Films that contain lithium: calculated surface energy, minimum direct gap and ionisation energy

Listed below are 8 films that contain lithium together with their surface energy, minimum direct gap and ionisation energy. These values were obtained from calculations with PBE performed in Quantum ESPRESSO 7.5.

```
crystal,crystal structure,film,surface energy (J/m²),minimum direct gap (eV),ionisation energy (eV)
LiHF2(11-20),R-3m,9.1 Å,0.250,7.45,8.751
LiNbO3(10-11),R-3,4.3 Å,0.681,3.34,7.090
Li4BrCl3(11-20),R-3m,5.6 Å,0.324,4.23,6.149
LiScS2(11-20),R-3m,7.4 Å,0.770,2.01,5.509
Cs2LiCl3(110),Cmcm,8.4 Å,0.149,4.32,5.290
LiO(11-20),P6_3/mmc,7.9 Å,0.845,1.91,4.532
LiCdAs(110),half-Heusler,6.7 Å,0.488,0.53,4.304
Li2SnN2(10-11),P-3m1,5.1 Å,0.707,1.32,3.826
```

The surface energy ranged from 0.149 J/m² for Cs2LiCl3(110) to 0.845 J/m² for LiO(11-20). On the whole, the minimum direct gap decreased as the surface energy increased, so that crystals with a higher surface energy mostly had a smaller minimum direct gap. A comparison of LiScS2(11-20) and LiCdAs(110) gave a contrary result: LiScS2(11-20) had a higher surface energy (0.770 J/m², against 0.488 J/m² for LiCdAs(110)), but its minimum direct gap was larger (2.01 eV, against 0.53 eV).